Crystals that contain mercury, calculated volume per atom and density

This table holds calculated volume per atom and density for 13 crystals that contain mercury. The calculations used PBE and were run in VASP. The mean atomic mass needs no calculation. It is fixed by the formula.

\begin{tabular}{lrrr}
\hline
crystal & volume per atom (Å³) & density (g/cm³) & mean atomic mass (u) \\
\hline
HgPd2 (P6/mmm) & 17.5 & 13.11 & 137.8 \\
CdHg (Cmmm) & 25.1 & 10.36 & 156.5 \\
InHg (WC type) & 27.2 & 9.63 & 157.7 \\
TiHg3Sb2 (P-3m1) & 27.1 & 9.13 & 148.9 \\
HgPbH4 (F-43m) & 13.1 & 8.68 & 68.6 \\
Hg2O (P4/mmm) & 26.8 & 8.62 & 139.1 \\
YHg (rock salt) & 29.1 & 8.25 & 144.7 \\
HgTe (P3m1) & 36.8 & 7.41 & 164.1 \\
Co2HgSe2 (I4/mmm) & 22.9 & 6.92 & 95.3 \\
CdHg3S4 (P3m1) & 26.8 & 6.53 & 105.3 \\
Cd2HgSe3 (P3m1) & 30.2 & 6.07 & 110.4 \\
Rb2HgBr3 (P6/mmm) & 51.0 & 3.32 & 101.9 \\
Na4Hg (P-6m2) & 55.8 & 1.74 & 58.5 \\
\hline
\end{tabular}

HgPd2 and Na4Hg mark the two ends of the density range. The value is 13.11 g/cm³ for HgPd2 and 1.74 g/cm³ for Na4Hg. The volume per atom and the density tend to move in opposite directions in this table. The tendency does not hold for InHg and Co2HgSe2. Here InHg has the larger volume per atom, 27.2 Å³ against 22.9 Å³, but a higher density, 9.63 g/cm³ against 6.92 g/cm³. InHg has the larger volume per atom, yet it is denser than Co2HgSe2. Its atoms are heavier on average: 157.7 u against 95.3 u. Density is the mean atomic mass divided by the volume per atom, so the heavier atoms outweigh the larger volume.